Table of maximum zone-centre phonon frequency without LO shift and shear modulus for crystals that contain aluminium

Below are 17 crystals that contain aluminium with their maximum zone-centre phonon frequency without LO shift and shear modulus. The values come from PET-OMat-S calculations run in UPET 0.3.1.

| crystal | structure | max. phonon at Γ, no LO shift (cm⁻¹) | shear modulus (GPa) |
|---|---|---|---|
| AlGa7Pt4 | Amm2 | 248.4 | 21.83 |
| Al2NiAg | Heusler | 260.5 | 35.19 |
| Zn2AlCu3 | P4/mmm | 282.4 | 36.01 |
| TaAlW2Mo4 | R-3m | 307.7 | 85.14 |
| Al4GaSb5 | Cm | 312.6 | 28.36 |
| LaAlAu3Si | P2/m | 327.1 | 38.23 |
| Al2Ni3Cu3 | Pmm2 | 333.9 | 57.72 |
| HfNbAl6 | C2/m | 341.4 | 84.18 |
| NbAl10Co | R-3 | 391.9 | 54.40 |
| Al2In3As3P2 | R3m | 410.0 | 31.26 |
| ZnAlPS | R3m | 440.1 | 41.21 |
| Sc5AlInN7 | Cm | 642.4 | 127.65 |
| AlMoC2 | P-6m2 | 665.9 | 74.97 |
| YAl2GaN4 | P-42m | 686.8 | 58.35 |
| AlNi2SbO6 | R3 | 693.9 | 104.92 |
| TaAl2SbO8 | Cm | 932.4 | 77.37 |
| NbAlB4 | Pmmm | 944.1 | 146.07 |

At one end of the maximum zone-centre phonon frequency without LO shift column stands NbAlB4 with 944.1 cm⁻¹. At the other end stands AlGa7Pt4 with 248.4 cm⁻¹. Crystals with a higher maximum zone-centre phonon frequency without LO shift tend to have a higher shear modulus as well.

Not every crystal fits. ZnAlPS has the higher maximum zone-centre phonon frequency without LO shift (440.1 cm⁻¹, against 307.7 cm⁻¹ for TaAlW2Mo4) but the lower shear modulus (41.21 GPa, against 85.14 GPa). The maximum zone-centre phonon frequency without LO shift alone does not settle the shear modulus. TaAlW2Mo4 and Al4GaSb5 are close in maximum zone-centre phonon frequency without LO shift (307.7 cm⁻¹, 312.6 cm⁻¹) yet differ clearly in shear modulus (85.14 GPa, 28.36 GPa).